## Crystals of space group Pmmn that contain nitrogen compared by lattice parameter a and lattice parameter b

Below are 8 crystals of space group Pmmn that contain nitrogen. Their lattice parameter a and lattice parameter b were calculated using MACE-MPA-0 as implemented in MACE. The mean atomic mass column is derived from the formula and is not a result of the runs.

| crystal | mean atomic mass (u) | a (Å) | b (Å) |
|---|---|---|---|
| HfNbN2 | 74.85 | 3.09 | 5.40 |
| InAlN2 | 42.45 | 3.08 | 4.44 |
| InBN2 | 38.41 | 2.83 | 6.31 |
| YAlN2 | 35.98 | 3.14 | 4.78 |
| Al2RuN3 | 32.84 | 2.88 | 4.13 |
| Al2GaN3 | 27.62 | 2.92 | 4.12 |
| TiAlN2 | 25.72 | 2.95 | 4.10 |
| CrAl2N3 | 24.66 | 2.88 | 4.03 |

- The largest lattice parameter b belongs to InBN2 (6.31 Å), the smallest lattice parameter b to CrAl2N3 (4.03 Å).
- The mean atomic mass generally follows the lattice parameter b: where one is larger, the other is usually higher.
- Compare InBN2 and HfNbN2: 6.31 Å against 5.40 Å for the lattice parameter b, but 38.41 u against 74.85 u for the mean atomic mass, so the mean atomic mass of InBN2 is lower despite its larger lattice parameter b.